Crystals that contain indium: calculated density, formation energy and volume per atom

For 10 crystals that contain indium, the density, formation energy and volume per atom were calculated with PBE, using Quantum ESPRESSO. The results are given in the following table. Unlike the other columns, the mean atomic mass was derived from the formula of each crystal rather than calculated.

| crystal | structure | density (g/cm³) | formation energy (eV/atom) | volume per atom (Å³) | mean atomic mass (u) |
|---|---|---|---|---|---|
| Al2InN3 | Immm | 5.787 | -0.528 | 10.081 | 35.13 |
| InAlN2 | I-42d | 5.400 | -0.623 | 13.054 | 42.45 |
| YInN2 | R-3m | 6.961 | -0.720 | 13.820 | 57.94 |
| Li2InAg | F-43m | 5.537 | -0.301 | 17.737 | 59.14 |
| In3CuAg2Au9 | P3m1 | 12.818 | -0.028 | 20.697 | 159.77 |
| RbIn2MoF6 | Fm-3m | 4.191 | -2.068 | 20.802 | 52.50 |
| Zr2InS3 | P-3m1 | 4.916 | -1.258 | 22.150 | 65.57 |
| In4Au | Ccce | 8.412 | -0.119 | 25.907 | 131.25 |
| AlIn5Sb6 | Immm | 6.683 | 0.080 | 27.573 | 110.97 |
| AlIn3Sb2P2 | Amm2 | 4.743 | -0.168 | 29.623 | 84.61 |

The volume per atom ranged from 10.081 Å³ for Al2InN3 to 29.623 Å³ for AlIn3Sb2P2. Crystals with a larger volume per atom generally also had a higher mean atomic mass. This did not hold for AlIn3Sb2P2 and In3CuAg2Au9. The volume per atom of AlIn3Sb2P2, 29.623 Å³, exceeded that of In3CuAg2Au9, 20.697 Å³, but the mean atomic mass of AlIn3Sb2P2 was lower, at 84.61 u against 159.77 u. With values of volume per atom of 20.697 Å³ and 20.802 Å³, In3CuAg2Au9 and RbIn2MoF6 were almost alike in this respect, yet their mean atomic mass was clearly different: 159.77 u for In3CuAg2Au9 and 52.50 u for RbIn2MoF6.